### Films with (11-20) faces: calculated work function and density of states near the Fermi level

For 8 films with (11-20) faces, the work function and density of states near the Fermi level given below were obtained from WC calculations performed with GPAW. Prior to these calculations, the geometries were relaxed with PBEsol.

| crystal | crystal structure | film | work function (eV) | DOS within 0.2 eV of the Fermi level (states/eV per atom) |
|---|---|---|---|---|
| TiRh(11-20) | WC type | 5.7 Å | 4.0 | 1.048 |
| MoP(11-20) | WC type | 6.4 Å | 4.6 | 0.755 |
| Ta10Ga2B3P5(11-20) | – | 8 Å, Ga at the surface | 4.8 | 0.627 |
| ZrN(11-20) | NiAs type | 11.1 Å | 3.7 | 0.561 |
| HfB2(11-20) | – | 8 Å, Hf at the surface | 4.3 | 0.443 |
| Lu2Hf3B10(11-20) | – | 8 Å, Lu at the surface | 3.3 | 0.334 |
| Al6Cu3Ir(11-20) | – | 8 Å, Al at the surface | 4.7 | 0.279 |
| Al3Ga3Cu3Ir(11-20) | – | 8 Å, Ga at the surface | 4.7 | 0.273 |

No clear relation between the work function and the density of states near the Fermi level is apparent in these data. The work function ranges from 3.3 eV for Lu2Hf3B10(11-20) to 4.8 eV for Ta10Ga2B3P5(11-20).